The maximum gap near the Fermi level and maximum atomic spin moment of point defects in crystals that contain fluorine

For 9 point defects in crystals that contain fluorine we compute the maximum gap near the Fermi level and maximum atomic spin moment with LDA, using SIESTA 5.4.2, and collect the results in the table below. A relaxation with r2SCAN precedes these calculations and fixes the crystal structures.

| crystal | crystal structure | defect | max. gap near the Fermi level (eV) | max. spin moment of an atom (μB) |
|---|---|---|---|---|
| LiF | rock salt | Li vacancy, cell of 31 atoms | 9.1 | 0.089 |
| Cs2IF | P4/mbm | Te-doped, cell of 32 atoms | 2.0 | 0.722 |
| SrCa2F6 | I4/mmm | Sr vacancy, cell of 35 atoms | 6.7 | 0.194 |
| BaClF | P4/nmm | S-doped, cell of 24 atoms | 4.5 | 0.844 |
| LiHF2 | R-3m | S-doped, cell of 32 atoms | 4.5 | 0.769 |
| Cs2MgZnF6 | Fm-3m | Sb-doped, cell of 40 atoms | 4.7 | 0.581 |
| BaLiF3 | cubic perovskite | F vacancy, cell of 39 atoms | 5.5 | 0.158 |
| BaBrF | P4/nmm | Se-doped, cell of 24 atoms | 4.2 | 0.794 |
| CaF2 | fluorite | Te-doped, cell of 24 atoms | 3.1 | 1.214 |

Crystals with a larger maximum gap near the Fermi level mostly have a smaller maximum atomic spin moment. One exception concerns S-doped BaClF and Te-doped Cs2IF: S-doped BaClF has the larger maximum gap near the Fermi level, 4.5 eV compared with 2.0 eV, but its maximum atomic spin moment, 0.844 μB, is larger than the 0.722 μB of Te-doped Cs2IF. The mean maximum gap near the Fermi level is 6.4 eV among the 3 crystals that contain lithium and 4.2 eV among the others. The Li vacancy in LiF shows the largest maximum gap near the Fermi level in the table (9.1 eV), while Te-doped Cs2IF shows the smallest (2.0 eV).